The outward shift of the neighbours, defect formation energy and maximum shift of a host atom in the following table are calculated values. They were obtained with SevenNet-0 in SevenNet for 15 antimony vacancies.

```
crystal         crystal structure                                                       defect  mean outward shift of neighbours (Å)  defect formation energy (eV)  max. shift of a host atom (Å)
TiSb2                      I4/mcm                                 Sb vacancy, cell of 23 atoms                                 0.253                         0.539                            0.3
BiSbTe2Se                       –  Sb vacancy (next to 1 Se and 5 Te), sheet, cell of 19 atoms                                -0.049                         1.071                            1.5
Nb3Sb                       Pm-3n                                 Sb vacancy, cell of 31 atoms                                -0.012                         2.131                            0.1
In6Sb2AsP3                   P3m1                   Sb vacancy (site 2 of 2), cell of 35 atoms                                -0.462                         1.168                            0.5
GaInSb2                        C2         Sb vacancy (next to 2 Ga and 2 In), cell of 35 atoms                                -0.346                         1.518                            0.8
Al4Sb2AsP                     R3m                   Sb vacancy (site 1 of 2), cell of 31 atoms                                -0.433                         2.050                            0.7
In4SbAs2P                    Pmm2                                 Sb vacancy, cell of 31 atoms                                -0.465                         1.287                            0.6
Ga2SbP                      P-4m2                                 Sb vacancy, cell of 31 atoms                                -0.426                         1.094                            0.6
AlGa2Sb2P                    P3m1         Sb vacancy (next to 3 Al and 1 Ga), cell of 23 atoms                                -0.502                         2.192                            0.6
NiSb                    NiAs type                                 Sb vacancy, cell of 47 atoms                                 0.118                         1.641                            0.1
Ti2Pb4Sb2O13                 Imm2                                 Sb vacancy, cell of 41 atoms                                 0.483                         8.955                            0.8
BiSbTe3                         –                          Sb vacancy, sheet, cell of 19 atoms                                 0.144                         0.926                            0.9
La2CuAgSb4                  P-4m2                   Sb vacancy (site 2 of 3), cell of 31 atoms                                 0.006                         0.930                            0.1
GaSb                        I-4m2                                 Sb vacancy, cell of 31 atoms                                -0.025                         0.428                            0.4
Al3Ga4InSb6As2                 Pm                   Sb vacancy (site 6 of 6), cell of 31 atoms                                -0.462                         2.221                            0.8
```

Compare the Sb vacancy in BiSbTe3 and the Sb vacancy in La2CuAgSb4. Their defect formation energy is almost equal, at 0.926 eV and 0.930 eV, while the maximum shift of a host atom is 0.9 Å for the Sb vacancy in BiSbTe3 and 0.1 Å for the Sb vacancy in La2CuAgSb4. If you sort the crystals by defect formation energy, the maximum shift of a host atom column shows no clear pattern.